Films with (111) faces and their calculated electron affinity and surface energy

Table 1 gives calculated values of electron affinity and surface energy for 13 films with (111) faces. The calculations used PBEsol and were run in Quantum ESPRESSO 7.5.

| crystal | crystal structure | film | electron affinity (eV) | surface energy (J/m²) |
|---|---|---|---|---|
| CdF2(111) | fluorite | 9.3 Å | 5.13 | 0.392 |
| Li3As(111) | Cu3Au type | 4.5 Å | 4.13 | 0.454 |
| Cs2ZrI6(111) | Fm-3m | 13.3 Å | 3.79 | 0.057 |
| Ag2O(111) | Pn-3m | 8.1 Å | 4.57 | 0.601 |
| Mg2Si(111) | antifluorite | 11.0 Å | 2.89 | 0.667 |
| Li2S(111) | antifluorite | 6.6 Å | 1.16 | 0.385 |
| Cs2SnI6(111) | Fm-3m | 20.0 Å | 5.47 | 0.063 |
| CaCl2(111) | fluorite | 11.5 Å | 2.28 | 0.194 |
| Cs2SnCl6(111) | Fm-3m | 11.9 Å | 4.08 | 0.067 |
| SrF2(111) | fluorite | 9.9 Å | 1.27 | 0.381 |
| Rb2SnBr6(111) | Fm-3m | 6.1 Å | 4.70 | 0.060 |
| Cs2GeCl6(111) | Fm-3m | 5.9 Å | 4.09 | 0.074 |
| Mg2Sn(111) | antifluorite | 7.8 Å | 3.09 | 0.515 |

- At 0.667 J/m², the surface energy of Mg2Si(111) is the highest in the set. At 0.057 J/m², that of Cs2ZrI6(111) is the lowest.
- The electron affinity and the surface energy do not appear to be related in any clear way in these data.
- The mean surface energy is 0.065 J/m² over the 4 crystals that contain caesium. Over all other crystals it is 0.405 J/m².